**Crystals of space group Pm that contain sulfur: density, mean nearest-neighbour distance and formation energy**

For 12 crystals of space group Pm that contain sulfur, the density, mean nearest-neighbour distance and formation energy were calculated with rev-vdW-DF2, using VASP, and the results are collected in the following table. Unlike the other quantities, the mean atomic mass is not calculated but derived from the chemical formula. A calculation of this type says nothing about whether a given crystal can be made, and some of those listed here exist only on paper.

| crystal | density (g/cm³) | mean nearest-neighbour distance (Å) | mean atomic mass (u) | formation energy (eV/atom) |
|---|---|---|---|---|
| NbFeS4 | 4.442 | 2.33 | 46 | -0.848 |
| ZnSnS2 | 4.157 | 2.38 | 62 | -0.573 |
| Ga4Ag4Se7S | 5.542 | 2.45 | 81 | -0.306 |
| ReMo3TeSe2S5 | 6.579 | 2.45 | 77 | -0.673 |
| Mo4Te3Se3SO | 6.835 | 2.47 | 88 | -0.567 |
| GeSnSe3S | 5.372 | 2.57 | 77 | -0.251 |
| Ti2W2Te6SeS | 7.467 | 2.61 | 112 | -0.461 |
| Ti4Te7S | 5.942 | 2.69 | 93 | -0.700 |
| BiSb3Se2S4 | 5.552 | 2.74 | 86 | -0.360 |
| SnPbSeS | 6.728 | 2.75 | 109 | -0.548 |
| Zr4Te6SeS | 6.123 | 2.77 | 103 | -0.944 |
| SnPb3S4 | 6.906 | 2.91 | 109 | -0.635 |

Of the crystals listed, Ti2W2Te6SeS has the highest density, at 7.467 g/cm³, and ZnSnS2 the lowest density, at 4.157 g/cm³. The table shows a broad tendency for the mean atomic mass to follow the density: where the density is higher, the mean atomic mass is usually higher too.

One departure concerns ReMo3TeSe2S5 and BiSb3Se2S4. With a density of 6.579 g/cm³, ReMo3TeSe2S5 exceeds BiSb3Se2S4 (5.552 g/cm³), while its mean atomic mass, at 77 u, is lower than that of BiSb3Se2S4, at 86 u. Density is the mean atomic mass divided by the volume per atom. For BiSb3Se2S4, the volume per atom is 25.736 Å³, against 19.348 Å³ for ReMo3TeSe2S5, and this larger volume more than offsets its heavier atoms. That is why BiSb3Se2S4 is the less dense crystal. The mean density is 6.589 g/cm³ among the 5 crystals that contain tellurium and 5.528 g/cm³ among those that do not.